## Computed density of states near the Fermi level and maximum atomic spin moment for a set of point defects in crystals that contain iron

We report the density of states near the Fermi level and maximum atomic spin moment of 13 point defects in crystals that contain iron, calculated at the LDA level with Quantum ESPRESSO 7.5. The geometries used here were obtained from earlier relaxations with PBEsol.

```
crystal       crystal structure                                             defect  DOS within 0.4 eV of the Fermi level (states/eV per atom)  max. spin moment of an atom (μB)
MnFeCo3Ni3                P-4m2                                           16.7% Cu                                                      1.158                               2.7
FeCo2Ni                  P4/mmm                                             25% Cu                                                      1.098                               2.5
ScFe2                  P6_3/mmc                                           12.5% Cu                                                      1.071                               1.4
Fe2Ni9Pt                 P4/mmm                                           11.1% Cu                                                      1.068                               2.7
Fe5Ni3                     C222      20% Zn, +2% biaxial strain in the (001) plane                                                      1.016                               2.5
FeNiPt                     P3m1                                             25% Ga                                                      0.991                               2.6
Fe3Co2Ni                 P4/mmm                                           16.7% Pt                                                      0.979                               2.8
VFeRu2                  Heusler                                             25% Ta                                                      0.975                               2.9
Fe3Ni4Pd3Pt2               P2/m                                             25% Cu                                                      0.958                               3.1
Fe                         R-3m  11.1% Co, +4.5% biaxial strain in the (111) plane                                                      0.848                               2.4
FeNi3                Cu3Au type                                             25% Zn                                                      0.838                               2.7
FeN                       I-4m2  12.5% Se, +2.4% biaxial strain in the (001) plane                                                      0.810                               0.6
Ba2NbFeO6                P4/mmm                                            8.33% F                                                      0.262                               3.1
```

The highest density of states near the Fermi level in the table belongs to MnFeCo3Ni3 with 16.7% Cu (1.158 states/eV per atom), and the lowest to Ba2NbFeO6 with 8.33% F (0.262 states/eV per atom). Comparison of the maximum atomic spin moment with the density of states near the Fermi level reveals no consistent trend across these crystals. Averaged over the 8 crystals that contain nickel, the density of states near the Fermi level is 1.013 states/eV per atom. For the other crystals the mean is 0.793 states/eV per atom.